Volume per atom, density, minimum optical phonon frequency and band gap of crystals that contain oxygen

With the unnamed code, the volume per atom, density, minimum optical phonon frequency and band gap were computed at the rVV10 level for 11 crystals that contain oxygen, which are collected in the following table.

```
crystal      structure  volume per atom (Å³)  density (g/cm³)  min. optical phonon at Γ (cm⁻¹)  band gap (eV)
HfO2         CdI2 type                  14.1            8.252                              262           4.17
VCuH4O4            P-1                   9.6            3.146                               94           0.27
PbSeO3          P2_1/m                  16.3            6.800                               50           2.72
H9C11O             P-1                   9.0            1.381                               40           1.97
HgO               Pnma                  17.1           10.536                               36           1.03
H10C15O2           P-1                   9.3            1.474                               36           1.68
H10C14SNO       P2_1/c                   9.8            1.503                               30           1.13
Ca2TiSnO6         P4mm                  13.6            4.172                               23           2.04
H15C7N2ClO4         P1                   8.3            1.571                               23           4.35
W3MoO8           P-6m2                  11.7            9.160                               16           0.25
HC5SIO          P2_1/c                  15.9            2.738                               12           0.84
```

In general, a larger volume per atom goes with a higher density in this table, although the relation does not hold for every pair. An exception to this tendency is HC5SIO: its volume per atom is larger than that of W3MoO8 (15.9 Å³ against 11.7 Å³), yet its density is lower (2.738 g/cm³ against 9.160 g/cm³). Densities are derived by dividing the mean atomic mass by the volume per atom and multiplying by 1.6605, the mass being given in u, the volume in Å³ and the density in g/cm³. Of all entries, HgO has the largest volume per atom, at 17.1 Å³, and H15C7N2ClO4 the smallest, at 8.3 Å³. A mean volume per atom of 10.3 Å³ is obtained for the 6 crystals that contain hydrogen, compared with 14.6 Å³ for the others.